The 14 crystals that contain niobium in this table are compared by formation energy and density of states near the Fermi level. The calculations used PBEsol and were run in the unnamed code.

| crystal | structure | formation energy (eV/atom) | DOS within 0.2 eV of the Fermi level (states/eV per atom) |
|---|---|---|---|
| Nb2Cr3Mo | R-3m | 0.0254 | 1.218 |
| Ti4NbN5 | R-3m | -1.7775 | 0.429 |
| TiNbCu | P4/nmm | -0.0912 | 0.873 |
| NbAlMo | P3m1 | -0.1578 | 0.548 |
| NbMo3 | Cmmm | -0.0598 | 0.502 |
| KScNb2O6 | Amm2 | -2.6222 | 0.327 |
| Ti3Nb3Si4 | Amm2 | -0.8143 | 0.398 |
| Nb3Ni3Si2GeSn | Pm | -0.3852 | 0.604 |
| TiTaNb2C4 | P4/mmm | -0.7496 | 0.320 |
| NbAl2Ru3 | P-3m1 | -0.6323 | 0.450 |
| TaNbCN | R3m | -0.9343 | 0.295 |
| NbW2CN2 | C2 | -0.6367 | 0.299 |
| Hf2NbN3 | I4/mmm | -1.6534 | 0.367 |
| MgNbMo2 | P2/m | 0.2359 | 0.736 |

Nb2Cr3Mo has the highest density of states near the Fermi level in the table (1.218 states/eV per atom). The lowest density of states near the Fermi level is found for TaNbCN (0.295 states/eV per atom). In most of the table, where the density of states near the Fermi level is higher, the formation energy is higher as well. Compare Ti4NbN5 (density of states near the Fermi level 0.429 states/eV per atom, formation energy -1.7775 eV/atom) with NbW2CN2 (density of states near the Fermi level 0.299 states/eV per atom, formation energy -0.6367 eV/atom). The density of states near the Fermi level is higher for Ti4NbN5, but the formation energy is lower, contrary to the tendency. Averaged over the 4 crystals that contain molybdenum, the density of states near the Fermi level is 0.751 states/eV per atom, compared with 0.436 states/eV per atom for the rest.